This table collects calculated defect formation energy and maximum shift of a host atom for 15 point defects in crystals that contain gallium. The calculations were carried out in GPAW with PBEsol.

```
crystal       crystal structure                                                      defect  defect formation energy (eV)  max. shift of a host atom (Å)
Ga2SeS                        –                   S-on-Se antisite, sheet, cell of 36 atoms                        −0.265                          0.034
GaInPt             half-Heusler                         Pt-on-Ga antisite, cell of 24 atoms                         0.521                          0.056
Ga3In3Sb2As4                 Cm           Ga-on-As antisite (site 4 of 4), cell of 24 atoms                         1.589                          0.063
GaCuS2                    I-42d                                Cu vacancy, cell of 31 atoms                         0.870                          0.093
TiAlGa                   I4_1md  Al vacancy (next to 2 Al, 4 Ga and 6 Ti), cell of 23 atoms                         1.964                          0.098
Sr2Al2GaGe                 Pmm2        Al vacancy (next to 2 Ga and 1 Ge), cell of 23 atoms                         1.467                          0.116
Ga3In2As5                  Imm2                           Ga interstitial, cell of 31 atoms                         2.130                          0.272
GaAlAs2                    P3m1                  Al vacancy (site 2 of 3), cell of 35 atoms                         3.706                          0.279
NaGaSe2                  I4/mcm                                Se vacancy, cell of 31 atoms                         2.432                          0.300
SrAl2Ga2                   Imm2                  Ga vacancy (5-fold site), cell of 24 atoms                         1.194                          0.355
GaCuSeS              I2_12_12_1                          Ga-on-S antisite, cell of 32 atoms                         2.608                          0.406
Ga2SbAs                     R3m                           As interstitial, cell of 29 atoms                         2.417                          0.859
Al2GaInSe6                   R3                  Se vacancy (site 1 of 2), cell of 29 atoms                         2.126                          1.148
Ga2BiSe4                 P4/nnc                                Bi vacancy, cell of 27 atoms                         2.170                          1.490
GaInAs2                     R3m                           In interstitial, cell of 29 atoms                         2.859                          1.593
```

Of the crystals in the table, the Al vacancy in GaAlAs2 has the highest defect formation energy (3.706 eV) and the S-on-Se antisite in Ga2SeS has the lowest defect formation energy (−0.265 eV). The data suggest that the maximum shift of a host atom tends to increase with the defect formation energy, even if not every crystal follows this. One exception concerns the Al vacancy in GaAlAs2 and the Se vacancy in Al2GaInSe6. The defect formation energy is higher for the Al vacancy in GaAlAs2 (3.706 eV) than for the Se vacancy in Al2GaInSe6 (2.126 eV), while the maximum shift of a host atom of the Al vacancy in GaAlAs2, at 0.279 Å, is smaller than that of the Se vacancy in Al2GaInSe6, at 1.148 Å. Although the defect formation energy of the Ga interstitial in Ga3In2As5 (2.130 eV) is very close to that of the Bi vacancy in Ga2BiSe4 (2.170 eV), the maximum shift of a host atom is quite different: 0.272 Å against 1.490 Å.